The table lists Poisson's ratio and minimum optical phonon frequency for 9 crystals of space group P3m1, calculated with LDA in SIESTA 5.4.2.

| crystal | Poisson's ratio | min. optical phonon at Γ (cm⁻¹) |
|---|---|---|
| Ga3InSe4 | 0.26 | 23.87 |
| GaInAs2 | 0.28 | 45.31 |
| In4TeSeS2 | 0.28 | 27.34 |
| Zn2AsBr | 0.37 | 32.18 |
| Li4I3Cl | 0.37 | 28.14 |
| SnSeS | 0.27 | 152.77 |
| InAlSb2 | 0.28 | 37.23 |
| ZnCdO2 | 0.42 | 60.25 |
| HfSeS | 0.21 | 109.61 |

Of all entries, ZnCdO2 has the highest Poisson's ratio, 0.42, and HfSeS the lowest, 0.21. In this set, Poisson's ratios do not follow minimum optical phonon frequencies in any clear way. Crystals that contain selenium (4 in the table) average 0.26 in Poisson's ratio, against 0.34 for the others.